**The density of states at the Fermi level and density of states near the Fermi level of crystals of two elements**

For 12 crystals of two elements, we calculated the density of states at the Fermi level and density of states near the Fermi level with PBEsol, using FLEUR, and gathered the results in the table.

| crystal | DOS at the Fermi level (states/eV per atom) | DOS within 0.2 eV of the Fermi level (states/eV per atom) |
|---|---|---|
| Ni3Pt (Cu3Au type) | 1.764 | 1.612 |
| MnHg (CsCl type) | 1.093 | 0.921 |
| WMo (Cmmm) | 0.522 | 0.535 |
| MoN (WC type) | 0.519 | 0.529 |
| YCu5 (P6/mmm) | 0.546 | 0.525 |
| ZnTe (rock salt) | 0.532 | 0.485 |
| CaCu5 (P6/mmm) | 0.425 | 0.425 |
| SrAg5 (P6/mmm) | 0.426 | 0.408 |
| MoN (P6_3/mmc) | 0.362 | 0.377 |
| CoSi2 (fluorite) | 0.338 | 0.339 |
| NiSi (P2_13) | 0.313 | 0.333 |
| NiSi2 (fluorite) | 0.290 | 0.297 |

Crystals with a higher density of states near the Fermi level tend to have a higher density of states at the Fermi level as well, though not in every case. Not every crystal fits. WMo has a density of states near the Fermi level of 0.535 states/eV per atom and YCu5 one of 0.525 states/eV per atom, so the density of states near the Fermi level of WMo is higher. Yet the density of states at the Fermi level of WMo is lower: 0.522 states/eV per atom against 0.546 states/eV per atom. A further case involves MoN (WC type) and ZnTe: although MoN (WC type) has the higher density of states near the Fermi level, 0.529 states/eV per atom to the 0.485 states/eV per atom of ZnTe, the density of states at the Fermi level of MoN (WC type) is lower, 0.519 states/eV per atom against 0.532 states/eV per atom. Of all the crystals here, Ni3Pt has the highest density of states at the Fermi level (1.764 states/eV per atom) and NiSi2 the lowest (0.290 states/eV per atom).